Volume per atom, minimum optical phonon frequency and maximum zone-centre phonon frequency without LO shift across crystals of space group Fmmm, as calculated

Each of the 8 crystals of space group Fmmm in this table has its volume per atom, minimum optical phonon frequency and maximum zone-centre phonon frequency without LO shift from a PBEsol calculation run in VASP 6.6.1.

```
crystal    volume per atom (Å³)  min. optical phonon at Γ (cm⁻¹)  max. phonon at Γ, no LO shift (cm⁻¹)
GaInTeSe                 26.772                            −48.6                                 247.7
Nb2W                     16.768                            123.7                                 211.2
W2Mo                     15.609                            121.5                                 231.5
TiTa2Al9                 15.592                            100.9                                 382.7
WMo2                     15.403                            131.9                                 240.7
W3Mo2Si10                13.344                            105.1                                 446.3
SiC                      11.259                            227.4                                1129.2
CoNiB                     8.383                            147.1                                 528.7
```

- In most rows, minimum optical phonon frequency and volume per atom pull in opposite directions: a higher minimum optical phonon frequency usually comes with a smaller volume per atom.
- Nb2W and TiTa2Al9 do not fit the pattern. The minimum optical phonon frequency of Nb2W, 123.7 cm⁻¹, is higher than that of TiTa2Al9, 100.9 cm⁻¹, but its volume per atom is larger: 16.768 Å³ versus 15.592 Å³.
- Of all the crystals listed, SiC has the highest minimum optical phonon frequency (227.4 cm⁻¹) and GaInTeSe the lowest minimum optical phonon frequency (−48.6 cm⁻¹).

Imaginary phonon frequencies appear in the table as negative numbers. Any such entry means the structure, as shown, is not stable.